# Net spin moment per atom, density and maximum zone-centre phonon frequency without LO shift in crystals that contain aluminium, computed values

The table lists 7 crystals that contain aluminium. For each one it gives the net spin moment per atom, density and maximum zone-centre phonon frequency without LO shift. All values were calculated with PBEsol in VASP.

```
crystal	net moment per atom (μB)	density (g/cm³)	max. phonon at Γ, no LO shift (cm⁻¹)
MnAl3 (Cu3Au type)	0.49	4.1	385
Al2NiO4 (spinel)	0.29	4.5	738
TiAl2Ru (Heusler)	0.11	5.9	346
VAlCo2 (Heusler)	0.50	7.1	363
MnAlCo2 (Heusler)	1.00	7.5	360
MnAlCdCu (P4mm)	0.65	7.5	311
MnAlNiAu (Pmmm)	0.84	10.5	324
```

Compare the maximum zone-centre phonon frequency without LO shift and density columns. Mostly, where the maximum zone-centre phonon frequency without LO shift is higher, the density is lower. The trend is not strict. For Al2NiO4 the maximum zone-centre phonon frequency without LO shift is 738 cm⁻¹, for MnAl3 it is 385 cm⁻¹. So Al2NiO4 has the higher maximum zone-centre phonon frequency without LO shift. But the density of Al2NiO4 (4.5 g/cm³) is higher than that of MnAl3 (4.1 g/cm³). Al2NiO4 has the highest maximum zone-centre phonon frequency without LO shift in the table, with 738 cm⁻¹. MnAlCdCu has the lowest maximum zone-centre phonon frequency without LO shift, with 311 cm⁻¹. Split the table into two groups. The 4 crystals that contain manganese have a mean maximum zone-centre phonon frequency without LO shift of 345 cm⁻¹. The rest have a mean of 482 cm⁻¹.